## Crystals that contain copper: density and volume per atom

I ran PET-OMat-S calculations in UPET 0.3.1 for 14 crystals that contain copper, and the table gives the resulting density and volume per atom.

| crystal | density (g/cm³) | volume per atom (Å³) |
|---|---|---|
| Co5Cu (P-62m) | 9.0 | 11.0 |
| FeCuP (P-62m) | 7.0 | 11.9 |
| AlCu7 (Fm-3m) | 8.1 | 12.1 |
| Cu3Pt (Pmmm) | 12.4 | 12.9 |
| GaIn2Cu3O6 (C2/m) | 6.1 | 13.2 |
| TiZnNiCu (P4mm) | 7.3 | 13.3 |
| Ba2CuWO6 (I4/mmm) | 7.3 | 14.0 |
| TiCu (P4/nmm) | 6.4 | 14.3 |
| InCu4Bi (F-43m) | 9.7 | 16.5 |
| FeCu5Sn6 (R-3) | 7.9 | 19.1 |
| CuSn (R-3m) | 7.9 | 19.1 |
| Zr2Hf2CuAu (C2/m) | 11.0 | 20.1 |
| ThCu2Sn2 (P4/nmm) | 9.4 | 21.0 |
| LaCeCu2Sn2 (P-6m2) | 7.3 | 24.2 |

Of the crystals listed, LaCeCu2Sn2 has the largest volume per atom, at 24.2 Å³, while Co5Cu has the smallest, at 11.0 Å³. The density does not follow the volume per atom in any recognisable pattern here. Dividing the mean atomic mass (in u) by the volume per atom (in Å³) and multiplying by 1.6605 gives the density in g/cm³. Averaged over the 4 crystals that contain tin, the volume per atom is 20.9 Å³. For the rest of the table the mean is 13.9 Å³.